Table of electron affinity, band gap, mean nearest-neighbour distance and surface energy: films with (110) faces that contain oxygen

This table holds calculated electron affinity, band gap, mean nearest-neighbour distance and surface energy for 12 films with (110) faces that contain oxygen. The calculations were done in GPAW at the PBEsol level.

```
crystal,crystal structure,film,electron affinity (eV),band gap (eV),mean nearest-neighbour distance (Å),surface energy (J/m²)
LaSO(110),Cmce,10.7 Å,1.8,1.7,2.215,1.0
ZrHfO4(110),I4_1/a,7.1 Å,2.3,3.5,2.008,1.2
Y2Si2O7(110),C2/m,5.4 Å,2.4,3.8,1.740,1.1
Sc2Si2O7(110),C2/m,15.2 Å,3.1,4.1,1.718,1.0
Mg2CdO3(110),I4/mmm,6.7 Å,3.2,1.4,2.121,0.7
HfSiO4(110),I4_1/amd,7.0 Å,3.6,4.3,1.730,1.4
TaBiO4(110),I4_1/amd,10.5 Å,4.4,3.0,1.922,0.6
Ge2N2O(110),Cmc2_1,4.9 Å,4.7,1.9,1.776,1.4
YVO4(110),I4_1/amd,10.1 Å,4.8,2.7,1.799,0.8
CdO(110),zinc blende,7.2 Å,5.2,0.6,2.118,0.8
GeO2(110),I-42d,9.0 Å,6.0,2.1,1.739,1.5
GeSnO4(110),I4_1md,6.9 Å,6.2,1.9,1.897,1.1
```

There is a tendency for the band gap to be smaller when the mean nearest-neighbour distance is larger. One exception is ZrHfO4(110). Its mean nearest-neighbour distance is larger than that of Ge2N2O(110) (2.008 Å against 1.776 Å), and still its band gap, at 3.5 eV, is larger than that of Ge2N2O(110), at 1.9 eV. If we separate the 3 crystals that contain silicon from the rest, their mean band gap is 4.1 eV, against 2.1 eV for the rest. Of the crystals in the table, HfSiO4(110) has the largest band gap (4.3 eV) and CdO(110) the smallest (0.6 eV).